# Computed surface energy, minimum direct gap and mean nearest-neighbour distance across films with (100) faces

Here we look at 7 films with (100) faces. Their surface energy, minimum direct gap and mean nearest-neighbour distance were calculated in the unnamed plane-wave code with PBEsol, and the table below shows the results.

| crystal | crystal structure | film | surface energy (J/m²) | minimum direct gap (eV) | mean nearest-neighbour distance (Å) |
|---|---|---|---|---|---|
| Ca2SnO4(100) | Pbam | 14.3 Å | 1.62 | 1.9 | 2.1309 |
| Ga2O3(100) | Pbcn | 3.7 Å | 1.30 | 2.0 | 1.9029 |
| ZnGeO3(100) | Pnma | 7.6 Å | 1.12 | 1.5 | 1.8646 |
| TaZn2N3(100) | Cmc2_1 | 9.7 Å | 1.06 | 2.4 | 1.9285 |
| Ga3Bi2P(100) | Imm2 | 4.2 Å | 0.39 | 1.3 | 2.4440 |
| SrCl2(100) | Pnnm | 13.2 Å | 0.26 | 5.1 | 2.8275 |
| ZnHgSe2(100) | Pna2_1 | 10.7 Å | 0.25 | 0.9 | 2.4501 |

As for the minimum direct gap, the two ends of the range are marked by SrCl2(100) with 5.1 eV and by ZnHgSe2(100) with 0.9 eV. If you compare the minimum direct gap with the surface energy, you will not find a consistent pattern in this table.